# Table of net spin moment per atom, degree of spin polarisation near the Fermi level and density of states near the Fermi level for crystals that contain nickel

I ran revPBE calculations in FLEUR on 9 crystals that contain nickel to get their net spin moment per atom, degree of spin polarisation near the Fermi level and density of states near the Fermi level. The table gives the results. Before these calculations I relaxed the structures with PBE. Mean atomic masses follow from the formulas and are given here only for comparison.

```
crystal       structure  net moment per atom (μB)  mean atomic mass (u)  degree of spin polarisation (%)  DOS within 0.2 eV of the Fermi level (states/eV per atom)
NiPd               R-3m                     0.511                  82.6                               78                                                       1.59
CoNi2Pd           F-43m                     0.873                  70.7                               76                                                       1.21
InCo2Ni          I4/mmm                     0.824                  72.8                               74                                                       1.32
Co3NiPdPt          Pmm2                     1.159                  89.5                               73                                                       1.16
CoNiSi     half-Heusler                     0.499                  48.6                               65                                                       1.54
Fe2CoNi            Cmmm                     1.853                  57.3                               60                                                       0.90
Fe2Ni3Pt3          Cmmm                     1.216                 109.1                               55                                                       0.78
Fe3NiPdPt          Pmm2                     1.659                  88.0                               47                                                       0.59
MnCo2Ni          I4/mmm                     1.739                  57.9                               40                                                       1.39
```

On the whole, the net spin moment per atom is smaller where the density of states near the Fermi level is higher. An exception I find is MnCo2Ni, whose density of states near the Fermi level (1.39 states/eV per atom) is higher than that of Co3NiPdPt (1.16 states/eV per atom) while its net spin moment per atom (1.739 μB) is larger than that of Co3NiPdPt (1.159 μB).

A further exception appears when I compare Fe2CoNi with Fe3NiPdPt. Fe2CoNi has the higher density of states near the Fermi level of the two, 0.90 states/eV per atom against 0.59 states/eV per atom, yet the net spin moment per atom of Fe2CoNi is larger, with 1.853 μB against 1.659 μB for Fe3NiPdPt. For the 3 entries that contain iron, the mean density of states near the Fermi level comes to 0.76 states/eV per atom, compared with 1.37 states/eV per atom for all others.